## The longitudinal speed of sound and elastic constant C11 of crystals that contain sulfur from calculation

Here we turn to 11 crystals that contain sulfur. Their longitudinal speed of sound and elastic constant C11, as listed in the table, come from calculations with PET-OMat-S performed in UPET. Only the mean atomic mass is independent of the calculations. It is obtained from the formula of each crystal.

\begin{tabular}{lrrr}
\hline
crystal & mean atomic mass (u) & longitudinal speed of sound (km/s) & C11 (GPa) \\
\hline
Na2TaNbS6 (R3) & 51.2 & 3.843 & 76 \\
MgCd2CuS4 (P3m1) & 55.1 & 4.415 & 78 \\
Zn3CdSeS3 (P3m1) & 60.5 & 4.632 & 95 \\
ZnIn2S4 (P-42m) & 60.5 & 4.154 & 60 \\
Ni2SeS (R3m) & 57.1 & 5.250 & 180 \\
Ti4CS (I-4m2) & 39.3 & 6.589 & 292 \\
In2CdS4 (spinel) & 67.2 & 4.441 & 78 \\
Zn4SeS3 (P-43m) & 54.6 & 5.024 & 93 \\
CdHgS2 (P-4m2) & 94.3 & 3.537 & 80 \\
LiInS2 (R3m) & 46.5 & 3.985 & 69 \\
Zn3Cd2TeS4 (R3m) & 67.7 & 4.178 & 78 \\
\hline
\end{tabular}

The table shows a general tendency for the elastic constant C11 to rise with the longitudinal speed of sound, even if individual crystals depart from it. Counter to this trend, the longitudinal speed of sound of ZnIn2S4 (4.154 km/s) is higher than that of CdHgS2 (3.537 km/s), and yet the elastic constant C11 of ZnIn2S4 (60 GPa) is lower than that of CdHgS2 (80 GPa).